The table lists the energy above the bulk, electron affinity and band gap of 6 sheets that contain zinc. All values were calculated with PBE+D3(BJ) in VASP.

```
crystal,form,energy above the bulk (J/m²),electron affinity (eV),band gap (eV)
ZnSe,4 layers,0.4,4.0,1.695
ZnCd3Cl8,2 layers,0.2,4.1,3.787
ZnWO4,2 layers,0.4,4.2,3.400
ZnCd3Se4,2 layers,0.5,4.4,1.432
Ta2ZnS4,single layer,0.6,5.2,0.198
ZnGeBr6,single layer,0.2,5.4,1.470
```

The electron affinity ranges from 4.0 eV for ZnSe to 5.4 eV for ZnGeBr6. In most cases, a larger band gap goes with a smaller electron affinity. ZnCd3Cl8 and ZnSe go against this trend. The band gap of ZnCd3Cl8 is larger (3.787 eV against 1.695 eV). Yet its electron affinity is larger: 4.1 eV against 4.0 eV.